For each of 13 point defects in crystals that contain carbon, the table gives the change in volume per atom, distance to the site's neighbours and density of states near the Fermi level as calculated with optB88-vdW in CP2K.

| crystal | crystal structure | defect | change in volume (%) | mean distance to neighbours (Å) | DOS within 0.4 eV of the Fermi level (states/eV per atom) |
|---|---|---|---|---|---|
| Ti2NbCN2 | Imm2 | 25% P | 10.5 | 2.43 | 0.38 |
| TaMo2C3 | P-6m2 | 4.17% S | 1.5 | 2.37 | 0.37 |
| TaNbC2 | R-3m | Zr-doped, cell of 28 atoms | 0.9 | 2.30 | 0.33 |
| Zr2CN | R-3m | 14.3% B | 0.8 | 2.35 | 0.26 |
| HfTiCN | P4mm | 25% Zr | 0.7 | 2.26 | 0.27 |
| Sn5C3 | P-43m | Bi-doped, cell of 32 atoms | 0.7 | 2.74 | 0.17 |
| HfTaC2 | R-3m | 14.3% Sc | 0.6 | 2.29 | 0.23 |
| Si9GeC2 | Cm | Al-doped, cell of 24 atoms | 0.4 | 1.98 | 0.12 |
| Nb2AlMo2C3 | P6_3/mmc | 25% W | -0.1 | 2.10 | 0.49 |
| Hf3TiC4 | Cmmm | 16.7% Nb | -1.2 | 2.29 | 0.18 |
| ZrHf2CN2 | I4mm | 25% Ti | -2.2 | 2.26 | 0.30 |
| NbSiC2 | P3m1 | 25% N | -2.5 | 2.05 | 0.41 |
| GeSn6C5 | P3m1 | 16.7% Ga | -3.5 | 2.11 | 0.11 |

Where the distance to the site's neighbours is larger, the change in volume per atom is generally larger too. One departure from the tendency involves ZrHf2CN2 with 25% Ti and Al-doped Si9GeC2. Although ZrHf2CN2 with 25% Ti has the larger distance to the site's neighbours of the two, at 2.26 Å against 1.98 Å, its change in volume per atom of -2.2 % is smaller than the 0.4 % of Al-doped Si9GeC2. Bi-doped Sn5C3 and Zr-doped TaNbC2 likewise break the trend. The distance to the site's neighbours of Bi-doped Sn5C3 is larger, at 2.74 Å compared with 2.30 Å, whereas its change in volume per atom is smaller: 0.7 % against 0.9 % for Zr-doped TaNbC2. The change in volume per atom ranges from -3.5 % for GeSn6C5 with 16.7% Ga to 10.5 % for Ti2NbCN2 with 25% P. Averaged over the 3 crystals that contain titanium, the change in volume per atom is 3.3 %. For the others the mean is -0.3 %.